## Change in volume per atom, distance to the site's neighbours and density of states near the Fermi level for a set of point defects in crystals that contain silicon

The table below holds the change in volume per atom, distance to the site's neighbours and density of states near the Fermi level for 9 point defects in crystals that contain silicon. All values are computed with r2SCAN in VASP.

| crystal | crystal structure | defect | change in volume (%) | mean distance to neighbours (Å) | DOS within 0.4 eV of the Fermi level (states/eV per atom) |
|---|---|---|---|---|---|
| Ti5Si3 | P6_3/mcm | 5% Nb | 0.09 | 2.9995 | 0.67 |
| Pt3IrSi4 | Pm | 8.33% Ag | 0.53 | 2.6902 | 0.22 |
| ThSi2 | I4_1/amd | 10% La | 0.53 | 3.1865 | 0.62 |
| CoSi2 | fluorite | 12.5% Cd | 6.86 | 2.4903 | 0.44 |
| V3Si | Pm-3n | Ge-doped, cell of 32 atoms | 0.47 | 2.6539 | 1.18 |
| Si6Ge5C | P3m1 | V-doped, cell of 36 atoms | 0.56 | 2.4316 | 0.14 |
| Co3Si | P6_3/mmc | Ni-doped, cell of 24 atoms | 0.17 | 2.4367 | 1.08 |
| Si5Sn3 | P3m1 | 20% Al | 2.71 | 2.5327 | 0.21 |
| W3MoSi7Ge | Pm | 7.14% Al | 0.65 | 2.6520 | 0.21 |

The density of states near the Fermi level ranges from 0.14 states/eV per atom for V-doped Si6Ge5C up to 1.18 states/eV per atom for Ge-doped V3Si. Crystals with a larger change in volume per atom mostly have a lower density of states near the Fermi level. CoSi2 with 12.5% Cd has a larger change in volume per atom than V-doped Si6Ge5C (6.86 % against 0.56 %), yet its density of states near the Fermi level is higher (0.44 states/eV per atom against 0.14 states/eV per atom).